# Crystals of space group P4/mmm and their density and mean nearest-neighbour distance

We look at the density and mean nearest-neighbour distance of 7 crystals of space group P4/mmm. The numbers are calculated, not measured. The method is LDA, and the program is GPAW. Note the difference in origin: the mean atomic mass is set by the formula, while the other values are calculated.

```
crystal    mean atomic mass (u)  density (g/cm³)  mean nearest-neighbour distance (Å)
Ga2IrRu                  108.18           13.555                                 2.57
AgPd                     107.15           11.849                                 2.75
TaCo2Ru                   99.97           13.573                                 2.58
HfZn6W                    94.33           11.110                                 2.68
Hf3TiN4                   79.92           12.365                                 2.16
TaVN2                     64.98           11.496                                 2.10
Ba2TaAlO6                 57.86            7.726                                 2.11
```

Of all crystals in the table, TaCo2Ru has the highest density, at 13.573 g/cm³. The lowest density belongs to Ba2TaAlO6, at 7.726 g/cm³. Crystals with a higher mean atomic mass mostly have a higher density as well. This is a tendency, not a strict rule. One exception is Ga2IrRu against TaCo2Ru. Ga2IrRu has the higher mean atomic mass (108.18 u against 99.97 u). Yet its density is lower: 13.555 g/cm³ against 13.573 g/cm³. Recall the basic relation. Density is mass per atom over volume per atom. For u and Å³, the factor 1.6605 yields g/cm³.